## Results for crystals that contain sulfur: minimum optical phonon frequency, density and minimum direct gap

For 19 crystals that contain sulfur, the minimum optical phonon frequency, density and minimum direct gap were calculated with r2SCAN+D4 in the unnamed plane-wave code. The results are given below.

| crystal | structure | min. optical phonon at Γ (cm⁻¹) | density (g/cm³) | minimum direct gap (eV) |
|---|---|---|---|---|
| Bi2SBr2O | P-4m2 | −96.35 | 7.3 | 2.001 |
| Bi2SI2O | P-4m2 | −101.49 | 7.2 | 1.876 |
| Au2SO4 | Fddd | 13.45 | 7.2 | 1.580 |
| Bi2SCl2O | P-4m2 | −94.94 | 6.8 | 1.944 |
| CdHgS2 | R3m | 28.25 | 6.2 | 0.531 |
| La4TeSO4 | Cmmm | 53.60 | 6.2 | 2.865 |
| BaSrCu2S2F2 | P4mm | 60.80 | 5.3 | 2.023 |
| Cd4SeS3 | P-43m | 47.67 | 5.0 | 1.406 |
| In2SeS | P-3m1 | 18.04 | 5.0 | 1.061 |
| In2SeS | P-6m2 | 17.72 | 5.0 | 0.994 |
| Ga3InSe2S2 | P3m1 | 18.84 | 4.6 | 1.526 |
| ZnS | P6_3mc | 56.57 | 4.2 | 2.794 |
| MgZnCd2S4 | Pm | 41.62 | 4.0 | 2.253 |
| GaS | P6_3/mmc | 22.05 | 3.9 | 2.274 |
| Be2InCuS4 | I-42m | 110.72 | 3.9 | 2.107 |
| Mg3Zn2CdSe3S3 | P31m | 64.64 | 3.8 | 2.414 |
| Mg2InAgS4 | I-42m | 58.21 | 3.6 | 2.252 |
| AlCuS2 | P6_3/mmc | 22.52 | 3.5 | 1.949 |
| SiS2 | Ibam | 77.11 | 2.1 | 3.510 |

Of the crystals in the table, Be2InCuS4 has the highest minimum optical phonon frequency, at 110.72 cm⁻¹, and Bi2SI2O has the lowest minimum optical phonon frequency, at −101.49 cm⁻¹. The minimum optical phonon frequency mostly decreases as the density increases, with some exceptions.

One exception is BaSrCu2S2F2 compared with GaS. Its density of 5.3 g/cm³ exceeds the 3.9 g/cm³ of GaS, while its minimum optical phonon frequency of 60.80 cm⁻¹ is higher than the 22.05 cm⁻¹ of GaS. For Bi2SBr2O and Au2SO4, the density hardly differs (7.3 g/cm³ against 7.2 g/cm³), whereas the minimum optical phonon frequency differs markedly (−96.35 cm⁻¹ against 13.45 cm⁻¹).

In the phonon frequency table, a negative value stands for an imaginary frequency, which indicates that the structure is unstable as given.